**Calculated gap between filled and empty levels, maximum shift of a host atom and defect formation energy of silicon interstitials**

Values: gap between filled and empty levels, maximum shift of a host atom and defect formation energy of 8 silicon interstitials, obtained from PBEsol calculations run in VASP 6.6.1.

```
crystal     crystal structure                                                                    defect  gap between filled and empty levels (eV)  max. shift of a host atom (Å)  defect formation energy (eV)
Si                       R-3m  Si interstitial, +1% biaxial strain in the (111) plane, cell of 33 atoms                                     0.000                           0.17                           3.2
Zr3HfSi4S4               I4mm                                         Si interstitial, cell of 25 atoms                                     0.000                           0.25                           4.8
V2SiS2N2                P-6m2                                         Si interstitial, cell of 29 atoms                                     0.000                           0.53                           7.2
MgSiAs2                 I-42d                                         Si interstitial, cell of 33 atoms                                     0.717                           0.69                           2.7
La2Ti2SiO9               C2/m                                         Si interstitial, cell of 29 atoms                                     0.000                           0.84                           2.8
HfSi3O8                    C2                                         Si interstitial, cell of 25 atoms                                     2.168                           1.08                           3.1
ZnCdSiO4           I2_12_12_1                                         Si interstitial, cell of 29 atoms                                     0.820                           1.32                           2.8
SiSn                       Cm                                         Si interstitial, cell of 25 atoms                                     0.025                           1.54                           2.1
```

The 3 crystals that contain oxygen average 0.996 eV in gap between filled and empty levels, the others 0.148 eV. Where the maximum shift of a host atom is larger, the gap between filled and empty levels tends to be larger too. Compare the Si interstitial in SiSn and the Si interstitial in HfSi3O8: the maximum shift of a host atom is 1.54 Å against 1.08 Å, so larger for the Si interstitial in SiSn, but the gap between filled and empty levels of the Si interstitial in SiSn, 0.025 eV, is smaller than the 2.168 eV of the Si interstitial in HfSi3O8. Defects are neutral, and the pure elements serve as the source and sink of atoms.